**Table of computed density and volume per atom for crystals of space group Pmm2 that contain selenium**

Below we give the density and volume per atom for 10 crystals of space group Pmm2 that contain selenium, as calculated with SevenNet-0 in SevenNet. Unlike the other columns, the mean atomic mass is not a calculated result. It follows from the formula alone.

```
crystal	mean atomic mass (u)	density (g/cm³)	volume per atom (Å³)
TiPbSeO2	73.2	6.60	18.42
CaSe3	69.2	4.43	25.97
HfTiPb2Se6	111.5	6.25	29.63
K2InTlSe2O2	73.4	4.41	27.66
Pb2SeS	131.4	7.60	28.70
TiSnPb2Se6	105.5	5.82	30.08
TiSnSeO2	55.5	5.13	17.98
Zn3CdSe4	78.1	5.16	25.10
Sn8Te3Se3S2	102.1	5.68	29.86
Ta2Se5	108.1	6.73	26.68
```

A higher mean atomic mass mostly goes with a higher density in this set. Compared with TiPbSeO2, Sn8Te3Se3S2 has a higher mean atomic mass (102.1 u against 73.2 u), yet a lower density (5.68 g/cm³ against 6.60 g/cm³), contrary to the trend. The lower density of Sn8Te3Se3S2 compared with TiPbSeO2, despite its heavier atoms, follows from the room those atoms take up: the volume per atom is 29.86 Å³ for Sn8Te3Se3S2 and 18.42 Å³ for TiPbSeO2. Density is mean atomic mass over volume per atom.